## Table of maximum gap near the Fermi level and defect formation energy for point defects in crystals that contain germanium

For 13 point defects in crystals that contain germanium, we calculated the maximum gap near the Fermi level and defect formation energy with PBEsol in the unnamed plane-wave code, and the results are listed in the table.

```
crystal,crystal structure,defect,max. gap near the Fermi level (eV),defect formation energy (eV)
SiGeSn2O8,P2,"Sn vacancy (site 1 of 2), cell of 47 atoms",1.897,11.295
Mg2GeSnO6,R3,"Sn vacancy, cell of 39 atoms",2.502,10.722
ZnGeO3,R-3,"Zn-on-Ge antisite, cell of 40 atoms",2.109,4.327
SiGeO4,C2,"O vacancy (site 3 of 5), cell of 35 atoms",3.973,3.826
Si3Ge11,Cm,"Si interstitial, cell of 43 atoms",0.310,3.483
GeSiC2,P3m1,"H interstitial, cell of 37 atoms",1.760,3.048
MgGa2GeN4,I-4,"Ge-on-Ga antisite (site 1 of 2), cell of 40 atoms",1.825,1.986
GeBi2Te4,–,"Bi-on-Te antisite (6-fold site), sheet, cell of 28 atoms",0.572,1.314
GeSnO4,Cmmm,"Sn-on-Ge antisite, cell of 24 atoms",1.297,0.104
SiGe,R3m,"Ge-on-Si antisite (next to 1 Ge and 3 Si), +0.5% biaxial strain in the (0001) plane, cell of 32 atoms",0.330,-0.025
SiGe4SnN8,I-4,"Si-on-Ge antisite, cell of 28 atoms",1.699,-2.319
Si3Ge3N8,P-6,"Si-on-Ge antisite, cell of 42 atoms",3.219,-2.466
ZrHfTiGeO8,I-4,"Zr-on-Ge antisite, cell of 60 atoms",3.233,-4.323
```

The highest defect formation energy in the table belongs to the Sn vacancy in SiGeSn2O8, at 11.295 eV, and the lowest to the Zr-on-Ge antisite in ZrHfTiGeO8, at -4.323 eV. If you look for a link between defect formation energy and maximum gap near the Fermi level in these data, you will not find a clear one. The mean defect formation energy is -0.933 eV for the 3 crystals that contain nitrogen and 3.377 eV for all the others. We consider only neutral defects, with energies given for exchange of atoms with the pure elements.